Volume per atom and density for a set of crystals of space group Imm2

The table below lists the volume per atom and density of 7 crystals of space group Imm2, all calculated with PBE+D3(BJ) in SIESTA.

```
crystal      volume per atom (Å³)  density (g/cm³)
Mg2SnH2O5                   14.07             2.94
AlGa2P2N                    16.91             3.97
Al3SbP2                     23.04             3.18
Mg7Se6S                     25.87             3.10
Ga3Sb2As                    27.20             5.37
Hg7Se6S                     29.20             7.76
AlGa2In2Sb5                 31.67             5.27
```

The volume per atom ranges from 14.07 Å³ for Mg2SnH2O5 up to 31.67 Å³ for AlGa2In2Sb5. In most cases a higher density goes with a larger volume per atom. AlGa2P2N goes against this. Its density is higher than that of Mg7Se6S (3.97 g/cm³ against 3.10 g/cm³), yet its volume per atom is smaller (16.91 Å³ against 25.87 Å³). Density is related to the other two quantities simply: it is the mean atomic mass over the volume per atom. Taking the mass in u and the volume in Å³, a factor of 1.6605 converts the ratio to g/cm³. For the 3 crystals that contain antimony, the average volume per atom comes to 27.30 Å³, against 21.51 Å³ for the remaining crystals.